In this round I calculated minimum direct gap, electron affinity and ionisation energy for 15 films with (11-20) faces using CP2K with optB88-vdW, and I list the values here. I did not relax the structures in this step. They come from an earlier relaxation with PBE.

```json
[
  {"crystal": "B2PN(11-20)", "crystal structure": "P3m1", "film": "4.3 Å", "minimum direct gap (eV)": 0.884, "electron affinity (eV)": 5.335, "ionisation energy (eV)": 5.69},
  {"crystal": "Al3As2P(11-20)", "crystal structure": "P3m1", "film": "6.0 Å", "minimum direct gap (eV)": 0.522, "electron affinity (eV)": 5.191, "ionisation energy (eV)": 5.62},
  {"crystal": "Ga2PN(11-20)", "crystal structure": "R3m", "film": "5.3 Å", "minimum direct gap (eV)": 0.866, "electron affinity (eV)": 4.811, "ionisation energy (eV)": 5.43},
  {"crystal": "Cu3AuSO(11-20)", "crystal structure": "R3m", "film": "6.6 Å", "minimum direct gap (eV)": 1.026, "electron affinity (eV)": 4.502, "ionisation energy (eV)": 5.48},
  {"crystal": "Ge4SnC(11-20)", "crystal structure": "P3m1", "film": "7.8 Å", "minimum direct gap (eV)": 0.234, "electron affinity (eV)": 4.386, "ionisation energy (eV)": 4.56},
  {"crystal": "Al3Ga2SbAs4(11-20)", "crystal structure": "R3m", "film": "8.2 Å", "minimum direct gap (eV)": 1.380, "electron affinity (eV)": 4.156, "ionisation energy (eV)": 5.20},
  {"crystal": "Cd2TeSe(11-20)", "crystal structure": "P3m1", "film": "6.8 Å", "minimum direct gap (eV)": 1.630, "electron affinity (eV)": 4.133, "ionisation energy (eV)": 5.76},
  {"crystal": "HfAlN2F(11-20)", "crystal structure": "P-6m2", "film": "10.0 Å", "minimum direct gap (eV)": 0.436, "electron affinity (eV)": 4.110, "ionisation energy (eV)": 4.55},
  {"crystal": "Ge2SnTeSe2(11-20)", "crystal structure": "P3m1", "film": "4.2 Å", "minimum direct gap (eV)": 1.234, "electron affinity (eV)": 4.084, "ionisation energy (eV)": 5.11},
  {"crystal": "Al4GaSbAs4(11-20)", "crystal structure": "R3m", "film": "4.1 Å", "minimum direct gap (eV)": 1.981, "electron affinity (eV)": 3.655, "ionisation energy (eV)": 5.48},
  {"crystal": "AlGaB2N4(11-20)", "crystal structure": "P3m1", "film": "5.8 Å", "minimum direct gap (eV)": 2.010, "electron affinity (eV)": 3.373, "ionisation energy (eV)": 5.38},
  {"crystal": "Sc3InN4(11-20)", "crystal structure": "R-3m", "film": "6.5 Å", "minimum direct gap (eV)": 1.078, "electron affinity (eV)": 3.358, "ionisation energy (eV)": 4.36},
  {"crystal": "Pb2SeS(11-20)", "crystal structure": "R-3m", "film": "4.3 Å", "minimum direct gap (eV)": 1.826, "electron affinity (eV)": 3.268, "ionisation energy (eV)": 4.92},
  {"crystal": "NaYS2(11-20)", "crystal structure": "R-3m", "film": "6.0 Å", "minimum direct gap (eV)": 1.647, "electron affinity (eV)": 3.101, "ionisation energy (eV)": 4.75},
  {"crystal": "SiGe3(11-20)", "crystal structure": "P3m1", "film": "4.0 Å, H-capped", "minimum direct gap (eV)": 3.024, "electron affinity (eV)": 3.037, "ionisation energy (eV)": 5.68}
]
```

On the whole, a smaller minimum direct gap is mostly found in the crystals whose electron affinity is larger. The trend does not hold for B2PN(11-20) and Ge4SnC(11-20). Although the electron affinity of B2PN(11-20) is larger (5.335 eV compared with 4.386 eV), its minimum direct gap of 0.884 eV is larger than the 0.234 eV of Ge4SnC(11-20). The same kind of exception appears for Cu3AuSO(11-20) and HfAlN2F(11-20). With 4.502 eV, the electron affinity of Cu3AuSO(11-20) is larger than the 4.110 eV of HfAlN2F(11-20), yet the minimum direct gap of Cu3AuSO(11-20), 1.026 eV, is larger than that of HfAlN2F(11-20), 0.436 eV. The 3 crystals that contain phosphorus have a mean electron affinity of 5.112 eV, while the others average 3.764 eV. Although Cd2TeSe(11-20) (4.133 eV) and HfAlN2F(11-20) (4.110 eV) are nearly equal in electron affinity, they differ clearly in minimum direct gap, with 1.630 eV and 0.436 eV respectively.